Computed minimum optical phonon frequency, Debye temperature, bulk modulus and Poisson's ratio for crystals of space group C2/m

The following table gives the minimum optical phonon frequency, Debye temperature, bulk modulus and Poisson's ratio of 8 crystals of space group C2/m, as calculated with PET-OMat-S in UPET.

\begin{tabular}{lrrrr}
\hline
crystal & min. optical phonon at Γ (cm⁻¹) & elastic Debye temperature (K) & bulk modulus (GPa) & Poisson's ratio \\
\hline
Hf2WMoN4 & -154.8 & 525.5 & 291.1 & 0.26 \\
NaLiS2 & 68.9 & 349.6 & 25.8 & 0.24 \\
Al5Ni2 & 134.6 & 432.1 & 108.1 & 0.33 \\
Sc4GaN5 & 102.0 & 753.1 & 192.0 & 0.24 \\
Ag3Mo5 & 29.2 & 236.8 & 177.5 & 0.41 \\
Hf2TiVO8 & -78.0 & 562.8 & 212.0 & 0.29 \\
Nb4CrN5 & -39.9 & 539.1 & 250.3 & 0.33 \\
Mn2Fe2Co & 144.6 & 455.6 & 176.9 & 0.31 \\
\hline
\end{tabular}

A tendency was apparent for the minimum optical phonon frequency to be lower in crystals whose bulk modulus was higher. This did not hold for Mn2Fe2Co and NaLiS2. The bulk modulus of Mn2Fe2Co, 176.9 GPa, exceeded that of NaLiS2, 25.8 GPa, but the minimum optical phonon frequency of Mn2Fe2Co was higher, at 144.6 cm⁻¹ against 68.9 cm⁻¹. Imaginary phonon frequencies were recorded in the table as negative values, and they indicated that the structure could not be stable in this form.